### Densities of states near the Fermi level for a set of crystals of space group P6/mmm

The densities of states near the Fermi level of 9 crystals of space group P6/mmm are listed below. They were computed with GPAW, using LDA. All structures had first been relaxed with PBE. The mean atomic mass follows directly from the formula. No calculation is needed for it.

| crystal | DOS within 0.2 eV of the Fermi level (states/eV per atom) | mean atomic mass (u) |
|---|---|---|
| ScH2Cl | 0.1 | 20.61 |
| BaAs2 | 0.5 | 95.72 |
| ScCo3B2 | 0.5 | 40.56 |
| SnC6 | 0.3 | 27.25 |
| LuCo3P2 | 0.7 | 68.95 |
| BaSb2 | 0.6 | 126.95 |
| YCo3B2 | 0.6 | 47.89 |
| InC6 | 0.2 | 26.70 |
| BaP2 | 0.5 | 66.43 |

Of all crystals in the table, LuCo3P2 has the highest density of states near the Fermi level, at 0.7 states/eV per atom. The lowest density of states near the Fermi level belongs to ScH2Cl, at 0.1 states/eV per atom. The table shows a link between the two properties. A higher density of states near the Fermi level mostly comes with a higher mean atomic mass. YCo3B2 does not fit the pattern when set beside BaAs2. Its density of states near the Fermi level is higher (0.6 states/eV per atom against 0.5 states/eV per atom). Its mean atomic mass is lower (47.89 u against 95.72 u).